# Computed density and volume per atom of crystals of space group P3_121

We calculated the density and volume per atom of 10 crystals of space group P3_121 with LDA, using GPAW, and collected the results in the table below. The mean atomic mass is not a calculated result. It follows directly from the formula.

```
crystal  density (g/cm³)  mean atomic mass (u)  volume per atom (Å³)
TiO2               2.303                  26.6                  19.2
BeF2               2.558                  15.7                  10.2
SiO2               2.717                  20.0                  12.2
Al2O3              2.848                  20.4                  11.9
GeO2               4.486                  34.9                  12.9
Ga2O3              4.764                  37.5                  13.1
SnO2               5.653                  50.2                  14.8
Te                 6.853                 127.6                  30.9
CdTe               6.884                 120.0                  28.9
HgTe               9.531                 164.1                  28.6
```

As a rule of thumb for this table, the larger the volume per atom, the higher the mean atomic mass, although the trend is not strict. For TiO2 against Ga2O3 it works the other way: the larger volume per atom belongs to TiO2 (19.2 Å³ against 13.1 Å³), but the mean atomic mass of TiO2 is lower (26.6 u against 37.5 u). Of all the crystals listed, Te has the largest volume per atom at 30.9 Å³, while BeF2 has the smallest at 10.2 Å³. On average, the volume per atom is 29.5 Å³ for the 3 crystals that contain tellurium and 13.5 Å³ for all others. Going down the group in the series SiO2 12.2 Å³, GeO2 12.9 Å³, SnO2 14.8 Å³, the volume per atom increases at every step.